## Calculated electron affinity and ionisation energy for films with (11-20) faces

Below are 13 films with (11-20) faces with their electron affinity and ionisation energy, each calculated with WC using GPAW. Before these calculations, each structure was relaxed with PBEsol.

```
crystal          crystal structure    film  electron affinity (eV)  ionisation energy (eV)
Ga2CO(11-20)                  P3m1   6.6 Å                    5.19                    5.20
In2AsN(11-20)                  R3m   5.8 Å                    4.49                    4.75
Cd2AsCl(11-20)                P3m1   6.6 Å                    4.31                    5.31
AlBPN(11-20)                   R3m   7.9 Å                    4.26                    5.17
BiSb(11-20)                    R3m   8.9 Å                    4.24                    4.36
InTlS2(11-20)                 R-3m   3.8 Å                    4.10                    5.72
AlSb(11-20)               wurtzite   8.7 Å                    3.66                    4.96
Mg3Te2S(11-20)               P-3m1   4.0 Å                    3.53                    5.21
SrAl2Si2(11-20)              P-3m1  10.4 Å                    3.50                    3.57
LiGaO2(11-20)                 R-3m   7.3 Å                    3.38                    5.85
Li3AgPCl(11-20)                R3m  14.2 Å                    2.82                    4.32
LiCuBrCl(11-20)               P3m1   7.8 Å                    2.48                    4.70
AlBN2(11-20)                  P3m1   8.6 Å                    2.42                    5.17
```

The electron affinity ranges from 2.42 eV for AlBN2(11-20) to 5.19 eV for Ga2CO(11-20). The ionisation energy does not follow the electron affinity in any clear way here. The ionisation energy of Mg3Te2S(11-20) is 5.21 eV, that of SrAl2Si2(11-20) 3.57 eV, although their electron affinity is nearly the same (3.53 eV against 3.50 eV).